### Comparing densities of states near the Fermi level in crystals of space group P6/mmm

The table below collects the densities of states near the Fermi level for 9 crystals of space group P6/mmm, computed with WC in GPAW. One thing to keep in mind is that the structures were relaxed beforehand with a different method, r2SCAN. Unlike the other columns, the mean atomic mass follows from the formula alone.

| crystal | DOS within 0.2 eV of the Fermi level (states/eV per atom) | mean atomic mass (u) |
|---|---|---|
| LuPt5 | 0.727 | 192 |
| PbSb | 0.583 | 164 |
| RhPb | 0.371 | 155 |
| SnSb | 0.525 | 120 |
| GaSb | 0.476 | 96 |
| LuCu5 | 0.507 | 82 |
| LuCo5 | 1.578 | 78 |
| LuNi5 | 1.171 | 78 |
| SiSb | 0.506 | 75 |

Nothing in the table has a density of states near the Fermi level above that of LuCo5, 1.578 states/eV per atom, or below that of RhPb, 0.371 states/eV per atom. As for mean atomic mass and density of states near the Fermi level, I can't see a clear link between them in these numbers. On average, the 4 crystals that contain lutetium come to a density of states near the Fermi level of 0.996 states/eV per atom, while the remaining crystals average 0.492 states/eV per atom.